Below are 9 films with (100) faces. For each one the table gives the ionisation energy, minimum direct gap and electron affinity, as calculated with PBEsol in the unnamed code.

```
crystal           crystal structure                    film  ionisation energy (eV)  minimum direct gap (eV)  electron affinity (eV)
SrCl2(100)                     Pnnm                  16.5 Å                     7.5                     5.04                   2.515
Y2O3(100)                         –  11 Å, O at the surface                     5.2                     3.60                   1.629
PbClF(100)                   P4/nmm                  10.2 Å                     6.4                     3.53                   2.931
YNbO4(100)                     P2_1                   5.1 Å                     6.8                     2.88                   4.037
Mg2SbN3(100)                 Cmc2_1                  10.3 Å                     5.0                     1.51                   3.444
Mg2Zn2HgSe5(100)              I-4m2                   6.2 Å                     5.4                     1.41                   3.976
Sn2Pb3Te4Se(100)               I4mm                   4.5 Å                     4.6                     1.01                   3.663
SiGe2Sn(100)                 Pmn2_1        10.3 Å, H-capped                     4.5                     0.90                   3.603
Sr2MgSb2(100)                Cmc2_1                   9.5 Å                     3.7                     0.63                   3.082
```

Of all entries, SrCl2(100) has the largest minimum direct gap at 5.04 eV, and Sr2MgSb2(100) has the smallest minimum direct gap at 0.63 eV. On the whole, ionisation energy and minimum direct gap go together here: where the ionisation energy is higher, the minimum direct gap is usually larger too. Exceptions exist. For YNbO4(100), the ionisation energy is 6.8 eV and the minimum direct gap 2.88 eV, for Y2O3(100) they are 5.2 eV and 3.60 eV, so the ionisation energy of YNbO4(100) is higher while its minimum direct gap is smaller. The 3 crystals that contain magnesium have a mean minimum direct gap of 1.18 eV. The rest average 2.83 eV.